### A table of Poisson's ratio and band gap for crystals of two elements

The table below collects the Poisson's ratio and band gap of 7 crystals of two elements, all of them calculated with LDA+SOC in the unnamed code.

| crystal | Poisson's ratio | band gap (eV) |
|---|---|---|
| Y2O3 (P-3m1) | 0.341 | 4.1 |
| Y2S3 (P-3m1) | 0.379 | 1.5 |
| Y2Se3 (P-3m1) | 0.385 | 0.9 |
| TaPd (R-3m) | 0.353 | 0.0 |
| PtPb2 (fluorite) | 0.403 | 0.0 |
| ThAl2 (P6/mmm) | 0.225 | 0.0 |
| TaPd (P4/nmm) | 0.368 | 0.0 |

In this table the band gap does not follow the Poisson's ratio in any evident manner.